The table lists the distance to the site's neighbours and maximum gap near the Fermi level of 16 bromine-doped crystals that contain sulfur, calculated with PBE+D3(BJ) in VASP.

```
crystal     crystal structure                                                                 defect  mean distance to neighbours (Å)  max. gap near the Fermi level (eV)
Sn4Se5S3                   Cm                                             Br-doped, cell of 24 atoms                           2.8976                                0.42
HfSn2S6                  C2/m                                             Br-doped, cell of 27 atoms                           2.8664                                0.47
Hg3TeS2                    C2                                             Br-doped, cell of 24 atoms                           2.8296                                0.36
ZrSnSe3S                 P3m1                                             Br-doped, cell of 24 atoms                           2.8204                                0.28
ZrHfSe2S2                  Pm                                             Br-doped, cell of 24 atoms                           2.8034                                0.60
Ga4TeSe2S                P3m1                                             Br-doped, cell of 32 atoms                           2.7214                                0.36
Ga4SeS3                  P3m1                                             Br-doped, cell of 32 atoms                           2.6916                                0.83
Al2SeS                   P3m1                                             Br-doped, cell of 48 atoms                           2.6491                                0.91
Mo4TeSeS6                  Pm                                             Br-doped, cell of 24 atoms                           2.6438                                0.32
WSeS                   P6_3mc                                             Br-doped, cell of 24 atoms                           2.6338                                0.46
MoS2                 P6_3/mmc  Br-doped, +0.75% biaxial strain in the (0001) plane, cell of 24 atoms                           2.6282                                0.45
W4Se7S                   P3m1                                             Br-doped, cell of 36 atoms                           2.6256                                0.55
W2Mo2Se3S5               P3m1                                             Br-doped, cell of 36 atoms                           2.6227                                0.24
WMoSe2S2                  R3m                                             Br-doped, cell of 24 atoms                           2.6202                                0.62
W3MoSe7S                 P3m1                                             Br-doped, cell of 48 atoms                           2.6166                                0.55
MoSeS                   P-3m1                                             Br-doped, cell of 24 atoms                           2.6055                                0.47
```

No trend linking maximum gap near the Fermi level to distance to the site's neighbours is evident in the data.